Calculated values only: band gaps of 7 crystals that contain germanium, obtained with CP2K at the PBE level. Relaxation of the structures was done separately, with PBEsol, before the runs listed here. Mean atomic masses come from the formulas, not from the calculations.

| crystal | mean atomic mass (u) | band gap (eV) |
|---|---|---|
| NbWSi3Ge (P4mm) | 72.27 | 0.00 |
| Ti3GeO8 (Cmmm) | 28.69 | 1.47 |
| Si9Ge (Imm2) | 32.54 | 0.61 |
| Zr2SiGeO8 (I-4) | 34.26 | 4.12 |
| SiGe3O8 (Immm) | 31.16 | 2.26 |
| Zr3Cu4Ge2 (P-62m) | 74.79 | 0.00 |
| Si2GeC (P3m1) | 35.20 | 0.00 |

The 3 crystals that contain oxygen have a mean band gap of 2.62 eV. The others average 0.15 eV. Crystals with a higher mean atomic mass mostly have a smaller band gap, though not in every case. Zr2SiGeO8 and Ti3GeO8 go against this: Zr2SiGeO8 has the higher mean atomic mass (34.26 u against 28.69 u), yet its band gap is larger, 4.12 eV against 1.47 eV.

With PBE, calculated band gaps usually come out smaller than measured values.